**Films that contain nickel: density of states near the Fermi level, surface energy and work function**

Below are density of states near the Fermi level, surface energy and work function for 9 films that contain nickel, as obtained from calculations with PBEsol in GPAW.

```
crystal,crystal structure,film,DOS within 0.2 eV of the Fermi level (states/eV per atom),surface energy (J/m²),work function (eV)
Ni2SiGe(010),P2_1/m,6.7 Å,0.42,1.906,4.75
Zr2Ni(101),I4/mcm,8.0 Å,1.23,1.985,3.59
CoNiCu(010),Imm2,3.5 Å,1.27,2.384,4.94
Ni3Bi4(001),C2/m,5.4 Å,0.54,0.311,3.98
CoNiSiGe(010),P2_1/m,6.5 Å,0.72,2.098,4.71
Ni4Mo(001),I4/m,7.0 Å,1.02,2.944,4.84
Fe2Ni3(100),C2/m,7.1 Å,1.05,2.746,4.43
NiCu5(010),C2/m,15.1 Å,0.45,1.949,4.51
Ni3Sn4(001),C2/m,5.0 Å,0.71,1.028,4.43
```

Density of states near the Fermi level and surface energy tend to move together here. Crystals with a higher density of states near the Fermi level mostly show a higher surface energy. Zr2Ni(101) and Ni4Mo(001) do not follow this tendency. Zr2Ni(101) has the higher density of states near the Fermi level (1.23 states/eV per atom against 1.02 states/eV per atom), but its surface energy is lower (1.985 J/m² against 2.944 J/m²). Similar density of states near the Fermi level does not imply similar surface energy: CoNiSiGe(010) (0.72 states/eV per atom, 2.098 J/m²) and Ni3Sn4(001) (0.71 states/eV per atom, 1.028 J/m²) are an example.